Calculated minimum direct gaps of crystals of two elements

The table lists the minimum direct gaps of 11 crystals of two elements, calculated with LDA (VWN) in FLEUR. The geometries come from an earlier relaxation with r2SCAN. The column for mean atomic mass is derived from the formula rather than from the calculations.

| crystal | structure | mean atomic mass (u) | minimum direct gap (eV) |
|---|---|---|---|
| LaI3 | P6_3/m | 130 | 2.086 |
| InS | Pnnm | 73 | 1.590 |
| ZnSe | P4_2/mnm | 72 | 1.174 |
| HfO2 | Pca2_1 | 70 | 4.490 |
| HgP4 | P2_1/c | 65 | 0.578 |
| GaS | Pnnm | 51 | 1.929 |
| Y2O3 | P-3m1 | 45 | 4.389 |
| Y2O3 | R-3c | 45 | 4.463 |
| Y2O3 | Ia-3 | 45 | 4.017 |
| ZrO2 | P4_2/nmc | 41 | 4.052 |
| Sc2S3 | C2/m | 37 | 1.222 |

There is no obvious connection here between the minimum direct gap and the mean atomic mass.